### Calculated mean nearest-neighbour distance, elastic constant C11 and elastic constant C13 for crystals that contain yttrium

This data set contains 11 crystals that contain yttrium. For each, UPET 0.3.1 with PET-OMAD-S provides the calculated mean nearest-neighbour distance, elastic constant C11 and elastic constant C13.

```
crystal     structure  mean nearest-neighbour distance (Å)  C11 (GPa)  C13 (GPa)
RbYS2            R-3m                                 2.88       86.4       25.3
Y6GaPbB2       P4/mmm                                 2.67      129.2       28.2
Y2AlP3          P-6m2                                 2.70      152.3       46.3
Y2GaP3          P-6m2                                 2.71      128.0       51.3
YNbBe2SiGe      P-3m1                                 2.38      291.0       53.6
LaYO3           P-6m2                                 2.31      126.2       54.6
YAgSn           P-62m                                 2.91      115.1       58.8
YAlO3            P3m1                                 1.96      261.4       65.3
YAl2Ga3N6        P3m1                                 1.95      284.3       89.9
Y4AlGaN6        P-3m1                                 2.29      289.7       98.9
YAlIn2N4       I4/mmm                                 2.14      280.7      121.8
```

The elastic constant C11 ranges from 86.4 GPa for RbYS2 to 291.0 GPa for YNbBe2SiGe. The data show a tendency for the elastic constant C11 to fall as the mean nearest-neighbour distance rises, so crystals with a larger mean nearest-neighbour distance mostly show a lower elastic constant C11. The tendency does not hold for YNbBe2SiGe and YAlO3. Although YNbBe2SiGe has a larger mean nearest-neighbour distance (2.38 Å, against 1.96 Å for YAlO3), its elastic constant C11 of 291.0 GPa is higher than the 261.4 GPa of YAlO3. Nearly equal mean nearest-neighbour distances (2.31 Å for LaYO3, 2.29 Å for Y4AlGaN6) go with clearly different elastic constants C11 (126.2 GPa and 289.7 GPa).